# Results for crystals of space group P3m1 that contain rhodium: density, product of resistivity and mean free path and lattice parameter a

This table gives the density, product of resistivity and mean free path and lattice parameter a for 11 crystals of space group P3m1 that contain rhodium. The values come from calculations with r2SCAN, done in the unnamed code. The mean atomic mass depends only on the formula, not on the calculations.

| crystal | density (g/cm³) | resistivity × mean free path (×10⁻¹⁶ Ω m²) | a (Å) | mean atomic mass (u) |
|---|---|---|---|---|
| Ag2RhIr | 13.72 | 8.08 | 2.763 | 127.7 |
| Cu2RhIr | 13.50 | 7.42 | 2.659 | 105.6 |
| AgRh | 11.37 | 8.54 | 2.767 | 105.4 |
| AgRh2Ru | 11.85 | 6.53 | 2.724 | 103.7 |
| AgRhRu2 | 11.85 | 6.01 | 2.714 | 103.2 |
| RhRu | 12.42 | 5.00 | 2.691 | 102.0 |
| Al2RhIr | 10.04 | 8.10 | 2.815 | 87.3 |
| Cu2AgRh | 10.29 | 7.82 | 2.685 | 84.5 |
| CuRh | 10.78 | 7.35 | 2.645 | 83.2 |
| Al2CuRh | 6.55 | 8.68 | 2.799 | 55.1 |
| TiAl2Rh | 5.55 | 10.04 | 2.898 | 51.2 |

The product of resistivity and mean free path of TiAl2Rh is 10.04 ×10⁻¹⁶ Ω m², the largest in the table. The product of resistivity and mean free path of RhRu is 5.00 ×10⁻¹⁶ Ω m², the smallest. As a tendency, the product of resistivity and mean free path is larger in crystals whose lattice parameter a is larger. This does not hold for every pair. Compare AgRh2Ru with Cu2AgRh. The lattice parameter a is larger for AgRh2Ru (2.724 Å) than for Cu2AgRh (2.685 Å). Still, the product of resistivity and mean free path of AgRh2Ru is smaller, at 6.53 ×10⁻¹⁶ Ω m² against 7.82 ×10⁻¹⁶ Ω m². AgRhRu2 and Cu2RhIr also depart from the trend. With 2.714 Å, AgRhRu2 has a larger lattice parameter a than Cu2RhIr, which has 2.659 Å. The product of resistivity and mean free path of AgRhRu2 (6.01 ×10⁻¹⁶ Ω m²) is still smaller than the product of resistivity and mean free path of Cu2RhIr (7.42 ×10⁻¹⁶ Ω m²). If only the 3 crystals that contain ruthenium are counted, the mean product of resistivity and mean free path is 5.85 ×10⁻¹⁶ Ω m². The other crystals give a mean of 8.25 ×10⁻¹⁶ Ω m².